# Density, formation energy and volume per atom for a set of crystals that contain bismuth

For this exercise we took 12 crystals that contain bismuth and calculated their density, formation energy and volume per atom with PBEsol, using VASP 6.6.1. The results are in the table. Note for beginners: the mean atomic mass was obtained from the chemical formula alone, not from the calculations.

| crystal | density (g/cm³) | formation energy (eV/atom) | volume per atom (Å³) | mean atomic mass (u) |
|---|---|---|---|---|
| Cs2AgBiIBr5 (I4mm) | 5.08 | −1.22 | 36.24 | 111 |
| SrCaMg4Bi4 (P2/m) | 5.79 | −0.59 | 30.44 | 106 |
| NaBi (NiAs type) | 6.48 | 0.12 | 29.71 | 116 |
| Bi2P2Te3 (R-3m) | 7.59 | 0.12 | 26.97 | 123 |
| In4B4Bi5As3 (Pmm2) | 7.35 | 0.46 | 25.02 | 111 |
| CaMnFeBi2 (I-4m2) | 8.51 | 0.05 | 22.20 | 114 |
| Ag3Bi (Pmm2) | 11.08 | 0.10 | 19.96 | 133 |
| TlBiO3 (Pbcm) | 8.94 | −0.66 | 17.14 | 92 |
| SnPbBi2O6 (Pmm2) | 8.35 | −1.21 | 16.70 | 84 |
| TaVBi2O8 (I-4m2) | 7.19 | −2.10 | 14.97 | 65 |
| Si2Bi3PO14 (P1) | 6.06 | −1.53 | 12.86 | 47 |
| Fe2BiPO6 (R3m) | 6.20 | −1.29 | 12.00 | 45 |

The largest volume per atom in the table belonged to Cs2AgBiIBr5, with 36.24 Å³, and the smallest to Fe2BiPO6, with 12.00 Å³. Next we compared the volume per atom with the mean atomic mass. Crystals with a larger volume per atom mostly had a higher mean atomic mass as well, though not in every case. Not all crystals followed this. Compared with Ag3Bi, SrCaMg4Bi4 had a larger volume per atom, 30.44 Å³ against 19.96 Å³, and still a lower mean atomic mass, 106 u against 133 u. The tendency did not hold for Cs2AgBiIBr5 and Bi2P2Te3 either. Although Cs2AgBiIBr5 had a larger volume per atom (36.24 Å³, compared with 26.97 Å³ for Bi2P2Te3), its mean atomic mass (111 u) was lower than that of Bi2P2Te3 (123 u). The 5 crystals that contain oxygen had a mean volume per atom of 14.73 Å³. For the other crystals the mean was 27.22 Å³.